# Crystals that contain nitrogen and their mean nearest-neighbour distance, formation energy and density of states near the Fermi level

The table below covers 10 crystals that contain nitrogen. The mean nearest-neighbour distance, formation energy and density of states near the Fermi level in it were calculated with r2SCAN, using VASP.

```
crystal   structure  mean nearest-neighbour distance (Å)  formation energy (eV/atom)  DOS within 0.2 eV of the Fermi level (states/eV per atom)
TaW2N3       I4/mmm                                2.129                     -0.3464                                                       0.51
HfTiN2         Pmmn                                2.162                     -1.9746                                                       0.35
ZrNb2N3      I4/mmm                                2.190                     -1.4422                                                       0.35
AgSnN        P6_3mc                                2.347                      0.3795                                                       0.03
Hf3NbN4       Pm-3m                                2.244                     -1.7844                                                       0.39
TiNb2N3       P-3m1                                2.165                     -1.4357                                                       0.44
HfTiVN3        P3m1                                2.134                     -1.6881                                                       0.48
Nb3WC2N2         Pm                                2.199                     -0.7769                                                       0.37
Zr2NbCN2       P3m1                                2.256                     -1.4874                                                       0.32
Ta2WMoN4       P3m1                                2.179                     -0.8211                                                       0.29
```

A crystal with a higher density of states near the Fermi level here usually has a smaller mean nearest-neighbour distance, though it isn't a strict rule. Against the trend, Hf3NbN4 has a higher density of states near the Fermi level than Ta2WMoN4, 0.39 states/eV per atom against 0.29 states/eV per atom, and a mean nearest-neighbour distance that is larger, 2.244 Å against 2.179 Å. Among these crystals, AgSnN has the largest mean nearest-neighbour distance, 2.347 Å, while TaW2N3 has the smallest, 2.129 Å.